For 8 films with (001) faces, the maximum atomic spin moment and work function were calculated with LDA, using GPAW. The results are given in the following table.

| crystal | crystal structure | film | max. spin moment of an atom (μB) | work function (eV) |
|---|---|---|---|---|
| Co4Cu(001) | Immm | 18.2 Å | 1.7 | 4.90 |
| NiWO4(001) | P2/c | 7.3 Å | 1.4 | 6.16 |
| Ti4AlSi3(001) | – | 10 Å, Al at the surface | 0.3 | 4.43 |
| MnZnTe2(001) | Pnnm | 6.3 Å | 3.5 | 4.82 |
| FeNi4(001) | Immm | 6.1 Å | 2.4 | 4.98 |
| CoNi2CuPt2(001) | – | 12 Å, Co at the surface | 1.7 | 5.64 |
| Co3Cu2(001) | Immm | 18.2 Å | 1.7 | 4.63 |
| MnSi(001) | P2_13 | 4.4 Å | 2.4 | 4.66 |

Within this set of crystals, the work function and the maximum atomic spin moment showed no clear connection.